For each of 9 crystals of space group I-42m that contain tellurium, the table gives the Poisson's ratio, elastic constant C33, transverse speed of sound and lattice parameter c, computed with PET-OMat-S using the UPET code.

| crystal | Poisson's ratio | C33 (GPa) | transverse speed of sound (km/s) | c (Å) |
|---|---|---|---|---|
| Cu2HgGeTe4 | 0.32 | 58.10 | 1.698 | 12.1272 |
| Zn2AlAgTe4 | 0.31 | 56.09 | 1.865 | 12.2978 |
| Zn2AlAuTe4 | 0.31 | 59.07 | 1.806 | 12.3260 |
| TiCdCu2Te4 | 0.38 | 61.11 | 1.472 | 12.3928 |
| LiGa2CuTe4 | 0.29 | 53.96 | 1.891 | 12.4417 |
| Mg2AlCuTe4 | 0.32 | 57.17 | 1.978 | 12.6129 |
| Li2CdGeTe4 | 0.30 | 33.36 | 1.600 | 12.6433 |
| CdCu2PbTe4 | 0.36 | 52.82 | 1.460 | 12.6833 |
| NaGa2CuTe4 | 0.35 | 49.34 | 1.540 | 12.9341 |

A higher elastic constant C33 tends to go with a smaller lattice parameter c in this table. The comparison of TiCdCu2Te4 with Cu2HgGeTe4 goes against the trend. With 61.11 GPa to 58.10 GPa, TiCdCu2Te4 has the higher elastic constant C33, but with 12.3928 Å to 12.1272 Å, its lattice parameter c is the larger of the two. No crystal in the table has a lattice parameter c above that of NaGa2CuTe4, which comes to 12.9341 Å, and none falls below that of Cu2HgGeTe4, at 12.1272 Å.